Calculated mean nearest-neighbour distance, ionisation energy and minimum direct gap of films that contain gallium

Using VASP at the PBE level, we obtained the mean nearest-neighbour distance, ionisation energy and minimum direct gap of 18 films that contain gallium, as listed below.

| crystal | crystal structure | film | mean nearest-neighbour distance (Å) | ionisation energy (eV) | minimum direct gap (eV) |
|---|---|---|---|---|---|
| Ga3SbAs2(010) | Imm2 | 12.5 Å | 2.5201 | 4.556 | 0.543 |
| Al3Ga2As5(100) | I-4m2 | 6.1 Å | 2.4711 | 5.215 | 0.687 |
| AlGaInP3(11-20) | P3m1 | 6.0 Å | 2.3896 | 5.479 | 0.767 |
| GaSb(110) | – | 9 Å, Sb at the surface | 2.6798 | 4.544 | 0.838 |
| Ga2InSb2P(11-20) | P3m1 | 8.7 Å | 2.5611 | 4.775 | 0.857 |
| GaAlSb2(11-20) | P3m1 | 6.6 Å | 2.6762 | 4.977 | 0.927 |
| GaInAs2(11-20) | P3m1 | 8.4 Å | 2.5188 | 5.111 | 1.112 |
| AlGaSbAs(11-20) | P3m1 | 8.5 Å | 2.5177 | 5.060 | 1.130 |
| Al3Ga2Sb5(11-20) | R3m | 4.4 Å | 2.6447 | 4.999 | 1.408 |
| Al2GaAs3(100) | – | 8 Å, As at the surface | 2.4628 | 5.239 | 1.531 |
| GaN(001) | rock salt | 8.5 Å | 2.1091 | 4.684 | 1.590 |
| Ga3AsP2(11-20) | P3m1 | 7.9 Å | 2.3769 | 5.215 | 1.592 |
| GaInN2(110) | I-42d | 3.4 Å | 1.9082 | 5.530 | 1.714 |
| AlGa2In2As5(11-20) | R3m | 4.2 Å | 2.4886 | 5.280 | 1.749 |
| Ga3AlN4(11-20) | P3m1 | 8.0 Å | 1.8923 | 5.730 | 1.776 |
| AlGaO3(11-20) | R3c | 4.9 Å | 1.8459 | 6.785 | 1.909 |
| Ga2O3(100) | – | 12 Å, Ga at the surface | 1.8885 | 7.030 | 1.988 |
| Al2GaIn2P5(010) | Cm | 4.0 Å | 2.3518 | 5.678 | 2.121 |

Crystals with a larger mean nearest-neighbour distance tend to have a lower ionisation energy. One departure from this trend involves AlGa2In2As5(11-20) and GaN(001): although the mean nearest-neighbour distance of AlGa2In2As5(11-20) is larger (2.4886 Å versus 2.1091 Å), its ionisation energy, 5.280 eV, is higher than that of GaN(001), 4.684 eV. For the 6 entries that contain antimony, the mean ionisation energy is 4.819 eV, against 5.581 eV for the others.